## Computed ionisation energy and minimum direct gap for films with (110) faces that contain oxygen

The table lists the ionisation energy and minimum direct gap of 10 films with (110) faces that contain oxygen, all calculated with HSE06@PBE in GPAW 26.7.0. The structures we use had previously been relaxed with a different method, PBEsol.

```
crystal        crystal structure                     film  ionisation energy (eV)  minimum direct gap (eV)
GeO2(110)                 C222_1                    4.4 Å                   9.658                      5.5
Cd5S3O2(110)                   –   10 Å, O at the surface                   6.110                      1.6
ZnBeO2(110)                I-42d                    6.0 Å                   7.729                      4.8
HfSiO4(110)                F-43m                    5.8 Å                   6.651                      2.7
MgO(110)                       –  12 Å, Mg at the surface                   5.980                      3.7
ZnO(110)             zinc blende                    6.4 Å                   7.512                      3.0
Lu2Si2O7(110)               C2/m                   15.8 Å                   8.039                      6.0
AlGaO3(110)                 C2/m                    5.8 Å                   8.408                      4.9
CdO(110)                       –   9 Å, Cd at the surface                   6.836                      1.4
GaPO4(110)                C222_1                    9.9 Å                   9.457                      5.8
```

The ionisation energy and the minimum direct gap mostly rise together in this table. Compare CdO(110) with MgO(110): the ionisation energy of CdO(110), 6.836 eV, exceeds that of MgO(110), 5.980 eV, yet the minimum direct gap of CdO(110), 1.4 eV, is smaller than the 3.7 eV of MgO(110). The comparison of GeO2(110) with Lu2Si2O7(110) gives a further counterexample. Here GeO2(110) has the higher ionisation energy (9.658 eV against 8.039 eV), and its minimum direct gap nonetheless is smaller (5.5 eV against 6.0 eV).